### Net spin moments per atom of crystals of four elements

The values below are calculated, not measured. They give the net spin moments per atom of 8 crystals of four elements, from RPBE runs in Quantum ESPRESSO 7.5. Before these calculations, all structures had been relaxed with PBE. The mean atomic mass comes from the formula alone, not from the calculations.

| crystal | net moment per atom (μB) | mean atomic mass (u) |
|---|---|---|
| MnFe3CoPd3 (Pmm2) | 1.900 | 75.1 |
| MgMnRh4O8 (F-43m) | 0.357 | 44.2 |
| FeRuBi2O6 (Cm) | 0.578 | 67.1 |
| AlFeBi2O6 (R3) | 0.500 | 59.7 |
| Mn2BiSbO6 (R3) | 0.800 | 53.7 |
| TiFeBi2O6 (Amm2) | 0.400 | 61.8 |
| NaRu2BiO6 (R3) | 0.394 | 53.0 |
| Sr2RuSnO6 (I4/m) | 0.200 | 49.1 |

The net spin moment per atom is largest for MnFe3CoPd3 (1.900 μB) and smallest for Sr2RuSnO6 (0.200 μB). As a rule, the net spin moment per atom is larger where the mean atomic mass is higher. The rule does not always hold. Mn2BiSbO6 and TiFeBi2O6 are a counterexample. With 61.8 u against 53.7 u, TiFeBi2O6 has the higher mean atomic mass. But its net spin moment per atom is smaller: 0.400 μB, against 0.800 μB for Mn2BiSbO6. Group the crystals that contain manganese. There are 3 of them, with a mean net spin moment per atom of 1.019 μB. The others average 0.414 μB.

Not every crystal here may be possible to make. Calculations of this kind cannot tell, and some are known only on paper.